## Calculated mean nearest-neighbour distance and band gap of crystals of space group P2_1/c

For 9 crystals of space group P2_1/c, the mean nearest-neighbour distance and band gap were calculated with PBE+D3(BJ), using VASP. The table collects the results.

| crystal | mean nearest-neighbour distance (Å) | band gap (eV) |
|---|---|---|
| MnC2O6 | 1.3597 | 1.678 |
| CuAgF4 | 1.9073 | 0.000 |
| AgP2 | 2.2810 | 0.564 |
| SiSe2 | 2.2923 | 1.986 |
| P2Te3 | 2.5569 | 0.000 |
| HfSe2 | 2.6613 | 0.502 |
| AgSb2 | 2.7270 | 0.260 |
| BiSe | 2.7584 | 0.000 |
| BiTeI | 3.0062 | 1.085 |

In this table, the band gap and the mean nearest-neighbour distance show no clear relation. The mean nearest-neighbour distance ranges from 1.3597 Å for MnC2O6 to 3.0062 Å for BiTeI.

Band gaps from PBE+D3(BJ) usually come out smaller than in measurement.